For 8 crystals that contain titanium, the minimum optical phonon frequency and maximum zone-centre phonon frequency without LO shift given below were calculated with GFN1-xTB, using tblite 0.8.0. The mean atomic mass is not a result of the calculations. It follows from the chemical formula.

| crystal | structure | min. optical phonon at Γ (cm⁻¹) | mean atomic mass (u) | max. phonon at Γ, no LO shift (cm⁻¹) |
|---|---|---|---|---|
| Ti3MoC4 | I4/mmm | 199 | 35.9 | 554.7 |
| Ti3VC2N2 | Cm | 188 | 30.8 | 614.5 |
| Ti3CN2 | Immm | 177 | 30.6 | 538.0 |
| HfTi3C4 | C2/m | 153 | 46.3 | 633.6 |
| Ti2O3 | R-3c | 151 | 28.7 | 507.9 |
| HfTi7N8 | P2/m | 98 | 39.1 | 456.5 |
| Ti4CN3 | Pmmm | 94 | 30.7 | 544.2 |
| ZrTi3Se8 | P-4m2 | -106 | 72.2 | 332.5 |

- The maximum zone-centre phonon frequency without LO shift and the minimum optical phonon frequency tend to increase together across the table.
- HfTi3C4 and Ti3MoC4 are one exception. HfTi3C4 has the higher maximum zone-centre phonon frequency without LO shift of the two, 633.6 cm⁻¹ compared with 554.7 cm⁻¹, while its minimum optical phonon frequency, 153 cm⁻¹, is lower than that of Ti3MoC4, 199 cm⁻¹.
- The tendency is also not followed by Ti4CN3 relative to Ti2O3: with a higher maximum zone-centre phonon frequency without LO shift (544.2 cm⁻¹ as opposed to 507.9 cm⁻¹), Ti4CN3 has a lower minimum optical phonon frequency (94 cm⁻¹ as opposed to 151 cm⁻¹).
- HfTi3C4 has the highest maximum zone-centre phonon frequency without LO shift in the table, 633.6 cm⁻¹. The lowest value, 332.5 cm⁻¹, belongs to ZrTi3Se8.

The phonon frequencies in the table include negative values, which stand for imaginary frequencies. The structure is accordingly not stable in this form.